**Minimum direct gap and formation energy across crystals of space group P3m1**

Quantum ESPRESSO calculations with PBEsol gave the minimum direct gap and formation energy of the 14 crystals of space group P3m1 set out in the table.

```
crystal	minimum direct gap (eV)	formation energy (eV/atom)
Al2InSb2As	0.249	-0.164
Cd5HgSe2S4	0.274	-0.526
MgPbSe2	1.521	-0.714
LaScO3	3.776	-3.421
La2YSc3O9	3.090	-3.430
Zn2CdSeS2	1.130	-0.684
Cd4HgS5	0.353	-0.538
Y3Al2GaN6	1.750	-1.203
NaLiS2	1.113	-0.888
B3AsP2	2.581	-0.282
Y4AlInN6	1.441	-1.252
YAgS2	2.059	-1.378
ScInB4N6	0.189	-0.517
AlIn5As3P3	0.277	-0.231
```

The minimum direct gap is largest for LaScO3 (3.776 eV) and smallest for ScInB4N6 (0.189 eV). On the whole, crystals with a higher formation energy have a smaller minimum direct gap. The tendency is not without exceptions. It does not hold for B3AsP2 against NaLiS2: formation energy -0.282 eV/atom against -0.888 eV/atom, but minimum direct gap 2.581 eV against 1.113 eV, so the minimum direct gap of B3AsP2 is larger. Mean minimum direct gap: 0.539 eV for the 4 crystals that contain indium, 1.765 eV for all the others.